For 6 films with (11-20) faces I computed the ionisation energy, band gap and electron affinity with PBEsol. The calculations were carried out in CP2K, and the table summarizes the results. The structures used here had been relaxed with r2SCAN in advance.

```
crystal          crystal structure    film  ionisation energy (eV)  band gap (eV)  electron affinity (eV)
TiO2(11-20)                 P6_222  12.4 Å                    7.34          3.200                    4.14
MgZn4S5(11-20)                 R3m   3.9 Å                    6.33          3.052                    3.28
MgZnO2(11-20)                  R3m   8.1 Å                    5.51          1.737                    3.78
AlAs(11-20)               wurtzite  10.0 Å                    5.33          1.571                    3.76
BaSrO2(11-20)                P-6m2   5.5 Å                    2.24          0.931                    1.31
Ba2Li2CS(11-20)              P-6m2   8.3 Å                    2.26          0.189                    2.07
```

On the whole, the ionisation energy rises with the band gap: where the band gap is larger, the ionisation energy is mostly higher too. The trend breaks down for BaSrO2(11-20) relative to Ba2Li2CS(11-20). Its band gap is larger, at 0.931 eV against 0.189 eV, but its ionisation energy is lower, at 2.24 eV against 2.26 eV. The band gap ranges from 0.189 eV for Ba2Li2CS(11-20) to 3.200 eV for TiO2(11-20).